Listed here are 10 crystals of two elements together with their transverse speed of sound, Poisson's ratio and elastic constant C12. The values come from PBE calculations run in the unnamed code. Unlike the other columns, the mean atomic mass is taken from the formula, not calculated.

```
crystal    structure  transverse speed of sound (km/s)  mean atomic mass (u)  Poisson's ratio  C12 (GPa)
NbN          WC type                             5.124                 53.46             0.22      204.0
RuS2            Pa-3                             4.481                 55.06             0.21       58.4
HfBe5         P6/mmm                             4.475                 37.26             0.14       83.2
GaP      zinc blende                             3.577                 50.35             0.23       52.5
RuTe2           Pa-3                             2.961                118.76             0.22       47.5
ZnS           P6_3mc                             2.875                 48.72             0.29       51.9
GeO2          P3_121                             2.534                 34.88             0.22       20.6
Mg3In     Cu3Au type                             2.332                 46.93             0.30       27.3
PtTe2           Pa-3                             1.734                150.09             0.35       71.8
In2Te5          I4/m                             1.382                123.95             0.15       -3.5
```

The elastic constant C12 is highest for NbN and lowest for In2Te5, with values of 204.0 GPa and -3.5 GPa. In most cases, a crystal whose elastic constant C12 is higher also has a higher transverse speed of sound. Compare PtTe2 with RuTe2: the elastic constant C12 is 71.8 GPa for PtTe2 and 47.5 GPa for RuTe2, so PtTe2 has the higher elastic constant C12. Its transverse speed of sound, however, is lower, 1.734 km/s against 2.961 km/s.